For 15 crystals of space group Pmm2 that contain sulfur, the following table gives the minimum direct gap and lattice parameter a as calculated with PBE in GPAW.

| crystal | minimum direct gap (eV) | a (Å) |
|---|---|---|
| NaYSO | 1.96 | 3.827 |
| KYSO | 1.65 | 3.769 |
| ZnPbSeS | 1.40 | 4.137 |
| YAgSO | 1.16 | 4.132 |
| Mg2Cd2Te2SeS | 1.13 | 4.426 |
| HfTiPb2S6 | 1.10 | 4.781 |
| CdSnSeS | 1.01 | 4.332 |
| MgCdHg2S4 | 0.69 | 4.188 |
| BaTiH2S2 | 0.68 | 3.609 |
| ScCuSO | 0.49 | 3.742 |
| Cd8Te6SeS | 0.46 | 4.570 |
| Pb2SeS | 0.43 | 4.314 |
| KInSO | 0.40 | 3.602 |
| NaInSO | 0.37 | 3.592 |
| Ge4Te2SeS | 0.23 | 4.027 |

Comparing the lattice parameter a with the minimum direct gap, we see no consistent pattern in this table. The lattice parameter a ranges from 3.592 Å for NaInSO to 4.781 Å for HfTiPb2S6. With 3.769 Å and 3.742 Å, the lattice parameter a of KYSO and ScCuSO is almost equal, while the minimum direct gap is 1.65 eV for KYSO and 0.49 eV for ScCuSO.